Computed values of band gaps for crystals that contain copper

The following table contains calculated band gaps for 15 crystals that contain copper. The calculations used HSE06+D3(BJ) as implemented in VASP. The structures used here had been relaxed previously with a separate method, PBEsol. The mean atomic mass is determined by the formula and requires no calculation.

| crystal | mean atomic mass (u) | band gap (eV) |
|---|---|---|
| LiCuO (I4/mmm) | 29 | 2.332 |
| AlGaCu2O4 (P-3m1) | 36 | 2.874 |
| AlInCu2O4 (P2/m) | 42 | 2.522 |
| CuP2 (P2_1/c) | 42 | 1.453 |
| GaInCu2O4 (P-3m1) | 47 | 1.835 |
| GaInCu2O4 (P2/m) | 47 | 1.995 |
| K2LaCuCl6 (Fm-3m) | 49 | 3.844 |
| InCu7O4 (P2/m) | 52 | 0.518 |
| RbCuO (I4/mmm) | 55 | 2.829 |
| BaCuSF (P4/nmm) | 63 | 2.743 |
| ZnCu2SnSe2S2 (P1) | 67 | 1.024 |
| LuCuNCl (P3m1) | 72 | 3.136 |
| AlInCu2Se4 (I-4) | 73 | 1.466 |
| LuCuBrN (P3m1) | 83 | 3.206 |
| CuI (zinc blende) | 95 | 2.695 |

For these crystals, the band gap and the mean atomic mass appear unrelated. The band gap ranges from 0.518 eV for InCu7O4 to 3.844 eV for K2LaCuCl6.